Calculations with PBE in VASP 6.6.1 supply the density of states near the Fermi level, formation energy and mean nearest-neighbour distance of 9 crystals that contain lanthanum, and the table collects the results. While the other values are calculated, the mean atomic mass simply follows from the chemical formula of each crystal.

```json
[
  {"crystal": "LaYMnO4", "structure": "I4mm", "DOS within 0.2 eV of the Fermi level (states/eV per atom)": 0.36, "mean atomic mass (u)": 50, "formation energy (eV/atom)": -2.710, "mean nearest-neighbour distance (Å)": 2.080},
  {"crystal": "LaTiBi2O6", "structure": "R3", "DOS within 0.2 eV of the Fermi level (states/eV per atom)": 0.22, "mean atomic mass (u)": 70, "formation energy (eV/atom)": -2.138, "mean nearest-neighbour distance (Å)": 2.133},
  {"crystal": "LaRuBi2O6", "structure": "R3", "DOS within 0.2 eV of the Fermi level (states/eV per atom)": 0.51, "mean atomic mass (u)": 75, "formation energy (eV/atom)": -1.539, "mean nearest-neighbour distance (Å)": 2.169},
  {"crystal": "LaHfFe4Si4", "structure": "C2/m", "DOS within 0.2 eV of the Fermi level (states/eV per atom)": 0.76, "mean atomic mass (u)": 65, "formation energy (eV/atom)": -0.578, "mean nearest-neighbour distance (Å)": 2.392},
  {"crystal": "La2HfTe2N2", "structure": "P-6m2", "DOS within 0.2 eV of the Fermi level (states/eV per atom)": 0.51, "mean atomic mass (u)": 106, "formation energy (eV/atom)": -0.999, "mean nearest-neighbour distance (Å)": 2.584},
  {"crystal": "LaPt2Si2", "structure": "P4/nmm", "DOS within 0.2 eV of the Fermi level (states/eV per atom)": 0.52, "mean atomic mass (u)": 117, "formation energy (eV/atom)": -1.121, "mean nearest-neighbour distance (Å)": 2.631},
  {"crystal": "LaAl3Ag", "structure": "I4mm", "DOS within 0.2 eV of the Fermi level (states/eV per atom)": 0.28, "mean atomic mass (u)": 66, "formation energy (eV/atom)": -0.447, "mean nearest-neighbour distance (Å)": 2.715},
  {"crystal": "La2InAu2Ge", "structure": "P3m1", "DOS within 0.2 eV of the Fermi level (states/eV per atom)": 0.66, "mean atomic mass (u)": 143, "formation energy (eV/atom)": -0.763, "mean nearest-neighbour distance (Å)": 2.895},
  {"crystal": "KLaBi", "structure": "I4/mmm", "DOS within 0.2 eV of the Fermi level (states/eV per atom)": 0.64, "mean atomic mass (u)": 129, "formation energy (eV/atom)": -0.549, "mean nearest-neighbour distance (Å)": 3.514}
]
```

A general trend links the two properties, in that a higher formation energy usually comes with a larger mean nearest-neighbour distance. LaHfFe4Si4 and LaPt2Si2 run against this tendency. LaHfFe4Si4 has the higher formation energy (-0.578 eV/atom against -1.121 eV/atom), while its mean nearest-neighbour distance of 2.392 Å is smaller than the 2.631 Å of LaPt2Si2.